Point defects in crystals that contain oxygen: calculated gap between filled and empty levels and maximum atomic spin moment

This table gives gap between filled and empty levels and maximum atomic spin moment for 11 point defects in crystals that contain oxygen. The values are not measured. They were calculated with LDA+U, using VASP 6.6.1. All structures had first been relaxed with PBEsol. The properties were then calculated with another method.

| crystal | crystal structure | defect | gap between filled and empty levels (eV) | max. spin moment of an atom (μB) |
|---|---|---|---|---|
| LiNbO3 | R3c | Ti-doped, cell of 40 atoms | 0.000 | 0.1 |
| WO3 | P4/ncc | 25% Ce | 0.000 | 0.0 |
| VBO4 | I-4 | F-doped, cell of 24 atoms | 1.316 | 0.9 |
| LuAlGa2O6 | R3 | Mg-doped, cell of 40 atoms | 0.000 | 0.1 |
| TiGeN2O | Cm | 8.33% C | 0.285 | 0.3 |
| Ba4Ta2O9 | P6_3/m | Mo-doped, cell of 30 atoms | 1.493 | 0.8 |
| Al2CoO4 | spinel | Zn-doped, cell of 28 atoms | 2.679 | 2.6 |
| TiSiO4 | F-43m | Ti vacancy, cell of 23 atoms | 0.000 | 0.6 |
| Li2CrO4 | Cmcm | Li interstitial, cell of 29 atoms | 0.000 | 0.7 |
| Ta2NbVO10 | Pm | 5% N | 0.681 | 0.5 |
| MnCuO2 | P-1 | Li-doped, cell of 32 atoms | 1.214 | 3.7 |

The largest maximum atomic spin moment in the table belongs to Li-doped MnCuO2 (3.7 μB), and the smallest to WO3 with 25% Ce (0.0 μB). In general, the maximum atomic spin moment is larger where the gap between filled and empty levels is larger, although there are exceptions. TiGeN2O with 8.33% C and the Li interstitial in Li2CrO4 do not follow this tendency. TiGeN2O with 8.33% C has the larger gap between filled and empty levels (0.285 eV against 0.000 eV), but its maximum atomic spin moment is smaller (0.3 μB against 0.7 μB).